Crystals of space group P-3, calculated shear modulus, elastic constant C11, lattice parameter c and elastic constant C33

For 7 crystals of space group P-3, the shear modulus, elastic constant C11, lattice parameter c and elastic constant C33 were calculated with PBE. The calculations were run in VASP, and the results are collected in the table.

| crystal | shear modulus (GPa) | C11 (GPa) | c (Å) | C33 (GPa) |
|---|---|---|---|---|
| Tl2SnAs2S6 | 11.71 | 67.1 | 7.4986 | 21 |
| HfTl2As2S6 | 13.59 | 67.9 | 7.4711 | 27 |
| TiTl2As2S6 | 14.00 | 69.2 | 7.4162 | 27 |
| BaNa2MgN2O8 | 39.05 | 149.5 | 7.3971 | 76 |
| SrLi2MgP2O8 | 52.81 | 167.3 | 6.9978 | 144 |
| Li2MgPbP2O8 | 49.84 | 164.3 | 7.0463 | 144 |
| CaLi2MgP2O8 | 46.44 | 159.4 | 6.8763 | 152 |

- For SrLi2MgP2O8, an elastic constant C11 of 167.3 GPa is calculated, which is the highest in the table. The lowest elastic constant C11 is that of Tl2SnAs2S6, 67.1 GPa.
- When the crystals are sorted by elastic constant C11, they appear in the same order as when sorted by shear modulus, without exception.
- Averaged over the 3 crystals that contain sulfur, the elastic constant C11 is 68.1 GPa. For the remaining crystals, the average is 160.1 GPa.